The elastic constant C33, minimum optical phonon frequency and elastic constant C13 of 18 crystals of space group P3m1 were calculated with PBEsol in GPAW 26.7.0 and are gathered in the table that follows.

| crystal | C33 (GPa) | min. optical phonon at Γ (cm⁻¹) | C13 (GPa) |
|---|---|---|---|
| ZnSnSeS | 20.17 | 38.03 | 9.2 |
| SrAlSnH | 50.68 | 110.63 | 20.4 |
| Al2GaInSb4 | 105.41 | 22.93 | 24.9 |
| GaIn2Sb3 | 88.51 | 30.48 | 26.6 |
| AlInBiP | 109.71 | 36.43 | 27.5 |
| Mg2HgTe2S | 68.28 | 22.27 | 28.1 |
| AlInSbP | 123.84 | 46.12 | 31.1 |
| Cd2TeSe | 77.12 | 29.02 | 32.6 |
| Al3SbAs2 | 127.04 | 50.83 | 34.8 |
| Zn2HgTeSe2 | 99.42 | 26.72 | 35.9 |
| MgZnSe2 | 96.05 | 50.62 | 36.8 |
| Mg2SeS | 82.43 | 69.28 | 37.1 |
| AlInAsP | 141.26 | 63.82 | 37.5 |
| CuAgBr2 | 73.49 | 22.99 | 39.0 |
| Si2SnC3 | 448.25 | 131.19 | 65.9 |
| CaZn3O4 | 181.86 | 47.56 | 91.4 |
| TiSi2C3 | 420.76 | 128.41 | 92.9 |
| VSiC2 | 371.14 | 106.33 | 137.4 |

Crystals with a higher elastic constant C33 tend to have a higher elastic constant C13 as well, though the trend is not strict. Not every pair follows it, however. For AlInBiP the elastic constant C33 is 109.71 GPa and for CuAgBr2 it is 73.49 GPa, so AlInBiP has the higher elastic constant C33, but its elastic constant C13 of 27.5 GPa is lower than the 39.0 GPa found for CuAgBr2. Another departure from the trend appears with Al2GaInSb4 and Cd2TeSe. Although the elastic constant C33 of Al2GaInSb4 is higher (105.41 GPa compared with 77.12 GPa for Cd2TeSe), its elastic constant C13 (24.9 GPa) is lower than that of Cd2TeSe (32.6 GPa). In the sequence AlInAsP 141.26 GPa, AlInSbP 123.84 GPa, AlInBiP 109.71 GPa, only one element changes, descending its group, and the elastic constant C33 goes down each time.